Here we have 11 point defects in crystals that contain tin, and for each one the table lists the maximum gap near the Fermi level and change in volume per atom, which we calculated with r2SCAN+D3(BJ) in the unnamed code.

| crystal | crystal structure | defect | max. gap near the Fermi level (eV) | change in volume (%) |
|---|---|---|---|---|
| SnSe2 | CdI2 type | Ir-doped, cell of 27 atoms | 0.8 | -3.9 |
| SnF4 | I4/mmm | Al-doped, cell of 25 atoms | 4.4 | -3.3 |
| ZnSn3O4 | I4mm | Al-doped, cell of 32 atoms | 1.3 | -1.6 |
| SnS2 | P6_3mc | 5.56% Se | 1.6 | -0.3 |
| ZrPdSn | half-Heusler | In-doped, cell of 24 atoms | 0.6 | 0.2 |
| ZnSnP2 | P-4m2 | Si-doped, cell of 32 atoms | 0.6 | 0.3 |
| Sn2AsPCl2 | Pm | 25% S | 1.6 | 0.6 |
| Mg2SiSnO6 | R3 | B-doped, cell of 40 atoms | 3.8 | 1.3 |
| CaSnO3 | R-3 | S-doped, cell of 40 atoms | 3.3 | 2.7 |
| Al2Ga2SnO8 | C2/m | 2.5% Cl | 3.5 | 2.9 |
| CdSnO3 | Pnma | 4.17% Se | 1.0 | 3.8 |

Knowing the change in volume per atom of a crystal in this table doesn't really tell you much about its maximum gap near the Fermi level. Take the 5 crystals that contain oxygen. Their mean change in volume per atom is 1.8 %. For the remaining crystals it's -1.1 %. For change in volume per atom, the two ends are CdSnO3 with 4.17% Se at 3.8 % and Ir-doped SnSe2 at -3.9 %.